Computed band gap and density for a set of crystals that contain calcium

The table below lists the band gap and density of 12 crystals that contain calcium, calculated with PBE+D3(BJ) in VASP.

```json
[
  {"crystal": "SrCa2SnF8 (P4mm)", "band gap (eV)": 3.80, "density (g/cm³)": 3.93},
  {"crystal": "Ca4SbI5 (I4/mmm)", "band gap (eV)": 1.74, "density (g/cm³)": 3.77},
  {"crystal": "CaLi2SnO4 (P-3m1)", "band gap (eV)": 0.00, "density (g/cm³)": 3.82},
  {"crystal": "Ca3TaAsO7 (I4mm)", "band gap (eV)": 0.00, "density (g/cm³)": 4.94},
  {"crystal": "Ca3PbO (Pm-3m)", "band gap (eV)": 0.00, "density (g/cm³)": 5.13},
  {"crystal": "Ca3TaPO7 (I4mm)", "band gap (eV)": 0.00, "density (g/cm³)": 4.64},
  {"crystal": "Ca4PI5 (I4/mmm)", "band gap (eV)": 1.98, "density (g/cm³)": 3.56},
  {"crystal": "Ca4AsI5 (I4/mmm)", "band gap (eV)": 1.91, "density (g/cm³)": 3.70},
  {"crystal": "SrCa2PbO (P4/mmm)", "band gap (eV)": 0.00, "density (g/cm³)": 5.42},
  {"crystal": "Sr2CaPbO (P4/mmm)", "band gap (eV)": 0.00, "density (g/cm³)": 5.68},
  {"crystal": "Sr2CaCu2Bi2O8 (I4/mmm)", "band gap (eV)": 0.00, "density (g/cm³)": 6.84},
  {"crystal": "Ca4BiI5 (I4/mmm)", "band gap (eV)": 1.67, "density (g/cm³)": 4.08}
]
```

Of the crystals listed, Sr2CaCu2Bi2O8 has the highest density (6.84 g/cm³) and Ca4PI5 the lowest (3.56 g/cm³). The density and the band gap broadly move in opposite directions: crystals with a higher density mostly show a smaller band gap. For SrCa2SnF8 and Ca4SbI5 the pattern is reversed: SrCa2SnF8 has the higher density (3.93 g/cm³ vs 3.77 g/cm³) but the larger band gap (3.80 eV vs 1.74 eV). In the series Ca4PI5 3.56 g/cm³, Ca4AsI5 3.70 g/cm³, Ca4SbI5 3.77 g/cm³, Ca4BiI5 4.08 g/cm³, where only one element changes down a group, the density rises at every step.